Calculated density of states near the Fermi level and mean nearest-neighbour distance for 10 crystals that contain sodium (r2SCAN, VASP). The mean atomic mass is not a calculated result but follows from the formula.

| crystal | mean atomic mass (u) | DOS within 0.2 eV of the Fermi level (states/eV per atom) | mean nearest-neighbour distance (Å) |
|---|---|---|---|
| NaSrHg2 (Heusler) | 128 | 0.82 | 3.326 |
| NaTiO3 (P4mm) | 24 | 0.58 | 1.960 |
| NaSrSn2O6 (Cmmm) | 44 | 0.58 | 2.154 |
| NaMoSO (R3m) | 42 | 0.39 | 2.280 |
| Na3SbTe4 (Cmmm) | 88 | 0.30 | 3.103 |
| NaLaTa2O6 (Fm-3m) | 62 | 0.29 | 2.168 |
| NaAu2 (cubic Laves) | 139 | 0.23 | 2.935 |
| NaHgF2 (R-3m) | 65 | 0.21 | 2.246 |
| NaInO (P4/mmm) | 51 | 0.19 | 2.269 |
| NaZn2Ge2 (I4/mmm) | 60 | 0.19 | 2.640 |

There is a general tendency here for a higher mean atomic mass to go with a larger mean nearest-neighbour distance. Against the trend, NaLaTa2O6 has a mean nearest-neighbour distance of 2.168 Å, smaller than the 2.280 Å of NaMoSO, even though its mean atomic mass of 62 u is higher than the 42 u of NaMoSO.